The table lists the volume per atom and formation energy of 13 crystals of space group Cm, calculated with r2SCAN+D4 in the unnamed plane-wave code.

| crystal | volume per atom (Å³) | formation energy (eV/atom) |
|---|---|---|
| Zn2AlAgSO3 | 13.671 | −1.6020 |
| AlGaIn2O6 | 11.106 | −2.1971 |
| Al4SbAs3 | 24.188 | −0.4876 |
| In4SbAs3 | 29.804 | −0.3115 |
| AlGa2InO6 | 10.945 | −2.3361 |
| In6TeSe2S3 | 29.375 | −0.6607 |
| Ba4Cu2Se3O3 | 23.431 | −1.7832 |
| Al2GaTl3TeSe5 | 28.982 | −0.5273 |
| Al5Ga3Sb4As4 | 26.246 | −0.1744 |
| Al3Tl3TeSe5 | 29.104 | −0.5542 |
| Al6SbAs3P2 | 22.817 | −0.5599 |
| Ga4SbAs3 | 23.904 | −0.3525 |
| AlGa2Cd3Bi3Te3 | 33.204 | −0.2454 |

The formation energy is highest for Al5Ga3Sb4As4, at −0.1744 eV/atom, and lowest for AlGa2InO6, at −2.3361 eV/atom. Compared pair by pair, the crystal whose volume per atom is larger usually has the higher formation energy too. In6TeSe2S3 and Ga4SbAs3 run counter to this tendency. The volume per atom of In6TeSe2S3 (29.375 Å³) exceeds that of Ga4SbAs3 (23.904 Å³), whereas the formation energy of In6TeSe2S3 (−0.6607 eV/atom) is lower than that of Ga4SbAs3 (−0.3525 eV/atom). The 4 crystals that contain oxygen have a mean formation energy of −1.9796 eV/atom, the others a mean of −0.4304 eV/atom. In the series Al4SbAs3 −0.4876 eV/atom, Ga4SbAs3 −0.3525 eV/atom, In4SbAs3 −0.3115 eV/atom, one element moves down its group and the formation energy rises at each step.

Not all of these crystals are necessarily possible to make, and calculations of this kind cannot decide this. Some exist only on paper.